### A table of density, isotopically pure lattice thermal conductivity at 300 K and formation energy for crystals that contain aluminium

Using PET-OMAD-S+D3(BJ) in UPET, we obtained the density, isotopically pure lattice thermal conductivity at 300 K and formation energy of 10 crystals that contain aluminium. The table shows them. The mean atomic mass follows directly from the composition. It is not computed.

| crystal | structure | mean atomic mass (u) | density (g/cm³) | lattice thermal conductivity at 300 K, single isotopes (W/(m K)) | formation energy (eV/atom) |
|---|---|---|---|---|---|
| Al2GaInP4 | I-42m | 45.30 | 3.598 | 25 | -0.3831 |
| ScAl2N3 | P3m1 | 23.49 | 3.403 | 105 | -1.5396 |
| AlGaIn2As4 | R3m | 78.25 | 5.258 | 13 | -0.1932 |
| ZnAl2Se4 | I-4 | 62.18 | 4.585 | 7 | -0.7391 |
| Al2GaInN4 | I-42m | 36.82 | 5.266 | 76 | -0.9275 |
| AlGaIn2P4 | R3m | 56.28 | 4.215 | 29 | -0.2681 |
| ScAlN2 | R-3m | 24.99 | 4.367 | 28 | -1.8005 |
| AlAs | zinc blende | 50.95 | 3.803 | 67 | -0.3579 |
| AlGaInP3 | Imm2 | 50.74 | 3.955 | 30 | -0.3317 |
| GaAlP2 | P3m1 | 39.66 | 3.333 | 47 | -0.4364 |

Formation energy and mean atomic mass mostly rise together. A higher formation energy usually comes with a higher mean atomic mass. AlGaInP3 and ZnAl2Se4 go against this trend. The formation energy of AlGaInP3 is higher (-0.3317 eV/atom against -0.7391 eV/atom). Yet its mean atomic mass is lower: 50.74 u against 62.18 u. The mean formation energy is -1.4225 eV/atom among the 3 crystals that contain nitrogen and -0.3871 eV/atom among the remaining ones. The formation energy ranges from -1.8005 eV/atom for ScAlN2 to -0.1932 eV/atom for AlGaIn2As4.

The results do not establish that all these crystals can be prepared. A number of them are known only in theory.